**Poisson's ratio and density across crystals that contain scandium**

Each row is one of 16 crystals that contain scandium, with its calculated Poisson's ratio and density. The method was MACE-MPA-0+D3(BJ), and the program was MACE 0.3.16.

```
crystal            Poisson's ratio  density (g/cm³)
CsScHf2O6 (Amm2)             0.303            7.317
Sc2AlGaIn2N6 (Pm)            0.273            6.355
YScInN3 (Imm2)               0.241            6.303
ScAlInN3 (P3m1)              0.270            5.903
Sc2AlInN4 (Pmmm)             0.238            5.455
ScGaCu2O4 (P-3m1)            0.355            5.248
Sc2InCu3O6 (C2/m)            0.373            5.128
ScTaNbAlO8 (Cm)              0.335            5.035
Sc2GaInO6 (R-3)              0.293            5.035
Sc2GaInO6 (Cm)               0.336            4.811
LaScAl2O6 (P-3m1)            0.323            4.717
Sc2AlGaO6 (R3)               0.295            4.520
Sc4AlN5 (R-3m)               0.207            4.329
Sc5GaN6 (P-6m2)              0.299            4.099
KScTi2O6 (P4/mmm)            0.335            4.035
ScN (P6_3/mmc)               0.303            3.745
```

CsScHf2O6 has the highest density in the table, 7.317 g/cm³. ScN has the lowest density, 3.745 g/cm³. Across these rows, Poisson's ratio and density vary without a clear pattern. CsScHf2O6 and Sc5GaN6 have nearly the same Poisson's ratio, 0.303 and 0.299. Their density differs clearly, 7.317 g/cm³ against 4.099 g/cm³.